## Point defects in crystals that contain aluminium: change in volume per atom and distance to the site's neighbours

For 16 point defects in crystals that contain aluminium we ran PET-OMat-S calculations in UPET 0.3.1. The table shows the resulting change in volume per atom and distance to the site's neighbours.

| crystal | crystal structure | defect | change in volume (%) | mean distance to neighbours (Å) |
|---|---|---|---|---|
| Al2CoNi | Heusler | Ag-doped, cell of 32 atoms | 2.41 | 2.6060 |
| AlGa3Sb4 | Amm2 | 8.33% Pb | 2.33 | 2.9469 |
| Zr3Al4C6 | R-3m | 4.17% P | 1.74 | 2.4908 |
| AlInAsP | Pmm2 | Hg-doped, cell of 32 atoms | 1.50 | 2.6197 |
| GaAl3As4 | R3m | Cd-doped, cell of 32 atoms | 1.35 | 2.6047 |
| AlGaPN | P3m1 | Ge-doped, cell of 32 atoms | 0.86 | 2.0158 |
| Sc2Al2InN5 | R3m | 20% O | 0.68 | 2.2454 |
| AlRu | CsCl type | 3.7% As | 0.56 | 2.7390 |
| AlIn3N4 | P3m1 | 6.25% C | 0.51 | 2.1494 |
| Al10WMo | P312 | 3.33% Zn | 0.00 | 2.7933 |
| BaCaAl8 | Cmmm | Rb-doped, cell of 40 atoms | -0.03 | 3.5179 |
| ZnAlGaO4 | Imma | Li-doped, cell of 28 atoms | -0.22 | 1.9966 |
| AlN | rock salt | O-doped, cell of 54 atoms | -0.38 | 2.0945 |
| AlIn4As5 | R3m | 20% Si | -0.94 | 2.6546 |
| AlCd2AgTe4 | Amm2 | 12.5% Fe | -1.58 | 2.6690 |
| Mn2AlInGe2 | P4mm | 25% Si | -1.87 | 2.6746 |

In this table there is no clear relation between change in volume per atom and distance to the site's neighbours.